# Calculated density of states near the Fermi level, density and lattice parameter a of crystals with the fcc structure

This entry gives the calculated density of states near the Fermi level, density and lattice parameter a for 7 crystals with the fcc structure, obtained with LDA in VASP 6.6.1.

| crystal | DOS within 0.2 eV of the Fermi level (states/eV per atom) | density (g/cm³) | a (Å) |
|---|---|---|---|
| W | 1.2 | 19.4 | 3.9805 |
| Si | 0.4 | 3.3 | 3.8340 |
| Li | 0.5 | 0.6 | 4.2503 |
| Mo | 1.2 | 10.4 | 3.9421 |
| Yb | 0.6 | 8.5 | 5.1395 |
| Ta | 1.2 | 16.8 | 4.1481 |
| Pt | 1.8 | 21.8 | 3.9019 |

The table places Pt at the top in density of states near the Fermi level with 1.8 states/eV per atom and Si at the bottom with 0.4 states/eV per atom. A higher density of states near the Fermi level generally goes along with a higher density in this table, although the trend is not strict. Against the trend, the density of Li is lower than that of Si, 0.6 g/cm³ against 3.3 g/cm³, although its density of states near the Fermi level is higher, 0.5 states/eV per atom against 0.4 states/eV per atom.

LDA usually gives volumes slightly smaller than measured, and so densities slightly too high.